**Computed Fermi velocity, density of states near the Fermi level and Drude plasma energy for crystals with the rock-salt structure**

Collected here are the Fermi velocity, density of states near the Fermi level and Drude plasma energy of 7 crystals with the rock-salt structure. None of the values is taken from experiment, since each was obtained in a WC calculation with FLEUR MaX-R8.1. As a preliminary step, the crystal structures had been relaxed with PBEsol, and these structures were then used unchanged.

```
crystal  mean Fermi velocity (×10⁵ m/s)  DOS within 0.2 eV of the Fermi level (states/eV per atom)  Drude plasma energy (eV)
TaC                                9.57                                                       0.32                      8.28
YS                                 8.93                                                       0.44                      6.97
YSe                                8.49                                                       0.49                      6.50
NbC                                8.23                                                       0.36                      7.58
ScSb                               6.97                                                       0.18                      3.03
LaTe                               6.48                                                       0.68                      4.97
TiSi                               3.50                                                       0.30                      2.42
```

A general tendency emerges from the data, in that a higher Drude plasma energy is usually found in crystals with a higher Fermi velocity. One pair that departs from this trend is YS and NbC. Although the Fermi velocity of YS is higher (8.93 ×10⁵ m/s compared with 8.23 ×10⁵ m/s), its Drude plasma energy of 6.97 eV is lower than the 7.58 eV found for NbC. The Drude plasma energy of TaC, 8.28 eV, is the highest in the set, whereas that of TiSi, 2.42 eV, is the lowest.